Computed band gap and mean nearest-neighbour distance of sheets that contain chlorine

The table below lists the band gap and mean nearest-neighbour distance of 8 sheets that contain chlorine, calculated with PBEsol in VASP.

```
crystal    band gap (eV)  mean nearest-neighbour distance (Å)
CoICl               0.00                               2.4951
BaSnPCl             1.17                               2.8738
ZrSnN2Cl2           1.34                               2.3040
CuCl                1.42                               2.3386
SrPbPCl             1.49                               2.8115
CaHgCl4             2.65                               2.6927
CaCdCl4             4.13                               2.6516
CaZnCl4             4.21                               2.5055
```

Of all crystals in the table, BaSnPCl has the largest mean nearest-neighbour distance (2.8738 Å), and ZrSnN2Cl2 has the smallest mean nearest-neighbour distance (2.3040 Å). The mean nearest-neighbour distance does not follow the band gap in any clear way here.